# A table of density of states near the Fermi level and lattice parameter a for crystals of space group P4/mmm that contain silicon

Using LDA in CP2K, we obtained the density of states near the Fermi level and lattice parameter a of 6 crystals of space group P4/mmm that contain silicon. The table shows them. The column for mean atomic mass is derived from the formula rather than calculated.

| crystal | DOS within 0.2 eV of the Fermi level (states/eV per atom) | a (Å) | mean atomic mass (u) |
|---|---|---|---|
| TiVSi2 | 0.718 | 3.4588 | 38.74 |
| CoNiSi2 | 0.519 | 2.7420 | 43.45 |
| CoNiSi4 | 0.180 | 3.7426 | 38.33 |
| NiSiH6 | 0.164 | 3.2008 | 11.60 |
| HgSiF6 | 0.084 | 4.0172 | 42.83 |
| CdSiF6 | 0.082 | 3.9542 | 31.81 |

Lattice parameter a and density of states near the Fermi level mostly run in opposite directions. A larger lattice parameter a usually comes with a lower density of states near the Fermi level. TiVSi2 and CoNiSi2 go against this trend. The lattice parameter a of TiVSi2 is larger (3.4588 Å against 2.7420 Å). Yet its density of states near the Fermi level is higher: 0.718 states/eV per atom against 0.519 states/eV per atom.